**Calculated shear modulus and elastic constant C12 of crystals of space group R3m**

The values in the table come from PET-OMat-S calculations in UPET and give the shear modulus and elastic constant C12 of 8 crystals of space group R3m.

```
crystal      shear modulus (GPa)  C12 (GPa)
Sc3AlInN5                  114.1      124.3
Ti2Mo2C3                    91.5      142.2
LuCoNiO4                    49.6      116.0
TiNbSiC                     47.6      107.6
Al5CoNi                     33.8       82.6
MgZn3CdS5                   25.7       45.3
Mg6CdTe4Se3                 13.2       28.4
Mg4ZnCd3Te8                 12.8       26.3
```

The elastic constant C12 is highest for Ti2Mo2C3, at 142.2 GPa, and lowest for Mg4ZnCd3Te8, at 26.3 GPa. The table shows a general tendency for the elastic constant C12 to increase along with the shear modulus, although not in every case.

An exception is Sc3AlInN5: its shear modulus of 114.1 GPa is higher than that of Ti2Mo2C3 (91.5 GPa), while its elastic constant C12 of 124.3 GPa is lower than that of Ti2Mo2C3 (142.2 GPa). Of the crystals in the table, 3 contain cadmium. Their mean elastic constant C12 is 33.3 GPa, that of the others 114.5 GPa.